We report the minimum optical phonon frequency and volume per atom of 9 crystals that contain oxygen. Each value was calculated with SevenNet-0, as implemented in SevenNet.

| crystal | structure | min. optical phonon at Γ (cm⁻¹) | volume per atom (Å³) |
|---|---|---|---|
| LaYSi2O7 | C2 | 66 | 14.1 |
| ZnPd3O4 | Pm-3n | -301 | 12.0 |
| Sn6O | P-31c | -117 | 23.5 |
| HgPbO3 | Cmcm | -86 | 14.8 |
| HfMoO4 | P2_1/c | 85 | 12.5 |
| Si3GeO8 | C2/m | 227 | 8.4 |
| LiTe2O6 | Fd-3m | -233 | 15.7 |
| AlInCd3O6 | R3m | -136 | 14.6 |
| MgNi2O4 | spinel | -167 | 10.3 |

The minimum optical phonon frequency and the volume per atom show no clear relation in this set. Sn6O has the largest volume per atom in the table, and Si3GeO8 has the smallest volume per atom. Negative entries in the table denote imaginary phonon frequencies, which indicate that the structure is not stable in this form.